In this section we look at 14 crystals that contain nitrogen, whose density and mean nearest-neighbour distance were calculated with PET-OMat-S in UPET and are given in the table below. We should add that the mean atomic mass does not come from the calculations, since it is fixed by the chemical formula alone.

\begin{tabular}{lrrrr}
\hline
crystal & structure & density (g/cm³) & mean nearest-neighbour distance (Å) & mean atomic mass (u) \\
\hline
Al4AsPN2 & Pm & 3.2 & 2.049 & 30 \\
Al7BN8 & Pm & 3.2 & 1.816 & 19 \\
Ca2NiN2 & I4/mmm & 3.6 & 2.038 & 33 \\
Al3InN4 & Amm2 & 4.4 & 1.933 & 31 \\
GaAlN2 & Cm & 4.6 & 1.918 & 31 \\
Ti2CrN3 & I4/mmm & 5.6 & 2.066 & 32 \\
AlIn2N3 & P3m1 & 5.8 & 2.035 & 50 \\
Ti3MoN2 & C222\_1 & 5.9 & 2.040 & 45 \\
HoYN2 & P4/mmm & 8.0 & 2.445 & 70 \\
HfTiVN3 & Imm2 & 8.7 & 2.110 & 53 \\
ZrHf2TiC2N2 & P3m1 & 9.7 & 2.255 & 69 \\
Cr2WMoN4 & P2/m & 9.8 & 2.085 & 55 \\
RuMoN & P4/nmm & 10.1 & 2.282 & 70 \\
TaWCN & P-6 & 14.1 & 2.081 & 98 \\
\hline
\end{tabular}

The mean nearest-neighbour distance is largest for HoYN2, where it reaches 2.445 Å, and smallest for Al7BN8, where it comes to 1.816 Å. On the whole, crystals with a higher mean atomic mass also tend to have a larger mean nearest-neighbour distance, although the trend is not without exceptions.

Looking closely, AlIn2N3 and Al4AsPN2 do not fit the pattern. The mean atomic mass is 50 u for AlIn2N3 and 30 u for Al4AsPN2, while the mean nearest-neighbour distance is 2.035 Å for AlIn2N3 and 2.049 Å for Al4AsPN2, so the mean nearest-neighbour distance of AlIn2N3 is smaller. We see the same kind of departure in TaWCN and ZrHf2TiC2N2. Of the two, TaWCN has the higher mean atomic mass, with 98 u against 69 u for ZrHf2TiC2N2, and yet the mean nearest-neighbour distance of TaWCN, 2.081 Å, is smaller than that of ZrHf2TiC2N2, 2.255 Å.